Below are the energy above the bulk and band gap of 9 sheets that contain fluorine, each calculated with PBE+D3(BJ) using GPAW 26.7.0.

```
crystal           form  energy above the bulk (J/m²)  band gap (eV)
ZrPbS2F2  single layer                         0.687           1.99
AgF2      single layer                         0.534           0.00
ZrPtP2F2      2 layers                         0.369           0.00
AgSiF6        2 layers                         0.368           0.00
Ti2BrN2F      2 layers                         0.340           0.25
BiAsN2F2  single layer                         0.305           2.34
AlOF      single layer                         0.293           5.72
TiSnF8    single layer                         0.263           3.95
Sc2Br3F3  single layer                         0.181           3.05
```

For energy above the bulk, the range runs from 0.181 J/m² for Sc2Br3F3 up to 0.687 J/m² for ZrPbS2F2. Where the energy above the bulk is higher, the band gap is usually smaller. Compare ZrPbS2F2 with AgSiF6: ZrPbS2F2 has the higher energy above the bulk (0.687 J/m² versus 0.368 J/m²), but a band gap (1.99 eV) that is larger than that of AgSiF6 (0.00 eV).